Crystals of space group P6_3/mmc: mean nearest-neighbour distance, formation energy, Fermi velocity and density of states near the Fermi level

Listed below are 6 crystals of space group P6_3/mmc together with their mean nearest-neighbour distance, formation energy, Fermi velocity and density of states near the Fermi level. All values were obtained from r2SCAN calculations performed in VASP.

```
crystal  mean nearest-neighbour distance (Å)  formation energy (eV/atom)  mean Fermi velocity (×10⁵ m/s)  DOS within 0.2 eV of the Fermi level (states/eV per atom)
CsSb                                   3.777                      0.5294                             0.9                                                        4.6
YS                                     2.688                     -2.0329                             4.6                                                        0.7
WP                                     2.349                      0.2646                             4.4                                                        0.9
CoSi                                   2.223                      0.2267                             3.5                                                        0.8
AgB                                    2.044                      0.4476                             6.3                                                        0.2
AlC                                    2.002                      0.3265                             5.0                                                        0.5
```

The mean nearest-neighbour distance ranges from 2.002 Å for AlC to 3.777 Å for CsSb. Crystals with a higher density of states near the Fermi level tend to have a larger mean nearest-neighbour distance as well, although the relation is not strict. One case that departs from this is WP, whose density of states near the Fermi level of 0.9 states/eV per atom exceeds the 0.7 states/eV per atom of YS, while its mean nearest-neighbour distance of 2.349 Å is smaller than the 2.688 Å of YS.